# Calculated work function, density of states near the Fermi level and surface energy of films that contain antimony

This table contains 6 films that contain antimony and their work function, density of states near the Fermi level and surface energy, each calculated with r2SCAN+rVV10 in the unnamed code.

```
crystal         crystal structure    film  work function (eV)  DOS within 0.2 eV of the Fermi level (states/eV per atom)  surface energy (J/m²)
Rb2SbCl6(111)               Fm-3m  17.5 Å                 5.2                                                       0.36                    0.2
In2AuSb3(010)                Imm2  14.0 Å                 4.8                                                       0.40                    0.5
Cu3SbTe4(100)               I-42m  15.1 Å                 5.1                                                       0.48                    0.6
ThSb(001)               rock salt  15.7 Å                 3.5                                                       0.60                    0.8
InCu2Sb(11-20)              P-6m2   8.4 Å                 4.6                                                       0.48                    1.1
NiSb2(010)                   Pnnm   6.3 Å                 4.5                                                       0.83                    1.1
```

The surface energy is mostly higher where the density of states near the Fermi level is higher, though not in every case. The tendency does not hold for ThSb(001) and InCu2Sb(11-20). The density of states near the Fermi level of ThSb(001) is higher, 0.60 states/eV per atom against 0.48 states/eV per atom, but its surface energy, 0.8 J/m², is lower than that of InCu2Sb(11-20), 1.1 J/m².